### Volume per atom, density and formation energy calculated for crystals of three elements

I calculated the volume per atom, density and formation energy of 7 crystals of three elements with PBE+D4, using CP2K, and collected the results in the following table. Unlike the other columns, the mean atomic mass did not come from the calculations, since it follows from the formula alone.

| crystal | volume per atom (Å³) | density (g/cm³) | mean atomic mass (u) | formation energy (eV/atom) |
|---|---|---|---|---|
| Bi3Te2S (P-3m1) | 31.5 | 8.03 | 152.4 | -0.25 |
| GaIn7As8 (Pm) | 28.1 | 5.44 | 92.1 | -0.19 |
| Sb2S2O (P4/nmm) | 20.1 | 5.35 | 64.7 | -0.63 |
| Mg4Ag3Au (Im-3m) | 18.0 | 7.12 | 77.2 | -0.26 |
| NaAgO (I4/mmm) | 17.2 | 4.73 | 49.0 | -0.78 |
| AgBiO2 (P4mm) | 15.2 | 9.54 | 87.2 | -0.63 |
| Mg5ZnO6 (Cmmm) | 9.7 | 4.02 | 23.6 | -2.45 |

AgBiO2 came out with the highest density, 9.54 g/cm³, and Mg5ZnO6 with the lowest density, 4.02 g/cm³. When the crystals were compared, those with a higher density mostly also had a higher mean atomic mass. Mg4Ag3Au and GaIn7As8 went against this. With 7.12 g/cm³, Mg4Ag3Au had a higher density than GaIn7As8, which had 5.44 g/cm³. Even so, the mean atomic mass of Mg4Ag3Au, 77.2 u, was lower than that of GaIn7As8, 92.1 u. Even with heavier atoms, GaIn7As8 ended up less dense than Mg4Ag3Au. The reason was the volume per atom, which was 28.1 Å³ for GaIn7As8 and only 18.0 Å³ for Mg4Ag3Au.